### Calculated change in volume per atom and distance to the site's neighbours for point defects in crystals that contain ruthenium

The table lists the change in volume per atom and distance to the site's neighbours of 13 point defects in crystals that contain ruthenium, all calculated with PET-OMAD-S in UPET 0.3.1.

| crystal | crystal structure | defect | change in volume (%) | mean distance to neighbours (Å) |
|---|---|---|---|---|
| Ru2B3 | P6_3/mmc | 16.7% C | -1.379 | 1.681 |
| SrRuO3 | Cmcm | 5.56% N | 0.483 | 1.864 |
| TiRuMo2N2 | Imm2 | 25% W | 0.208 | 2.089 |
| TiVRuC | P-3m1 | B-doped, cell of 32 atoms | 0.579 | 2.124 |
| PdRuSi2 | Pmn2_1 | 25% Zn | 2.090 | 2.563 |
| Ni2Ir3RuSi3 | P3m1 | Al-doped, cell of 36 atoms | 0.613 | 2.618 |
| TaCo2Ru | P4/mmm | 25% Pd | 0.365 | 2.629 |
| NbAlRu2 | Heusler | Ga-doped, cell of 32 atoms | 0.010 | 2.659 |
| Ru4AsP | P4mm | Sn-doped, cell of 24 atoms | 1.874 | 2.675 |
| Ti2TaNbRu4 | P4/mmm | Hf-doped, cell of 32 atoms | 0.455 | 2.716 |
| Al4CuRu | R-3m | Si-doped, cell of 24 atoms | -1.387 | 2.736 |
| Al6Cu3IrRu4 | Amm2 | 16.7% Sn | 5.916 | 2.741 |
| ZrRuP | Pnma | 25% Hf | -0.468 | 2.833 |

Of the crystals in the table, ZrRuP with 25% Hf has the largest distance to the site's neighbours, at 2.833 Å, and Ru2B3 with 16.7% C the smallest, at 1.681 Å. No clear relation between the distance to the site's neighbours and the change in volume per atom appears in this table. Si-doped Al4CuRu and Al6Cu3IrRu4 with 16.7% Sn are close in distance to the site's neighbours, at 2.736 Å and 2.741 Å, yet distinctly apart in change in volume per atom, at -1.387 % and 5.916 %.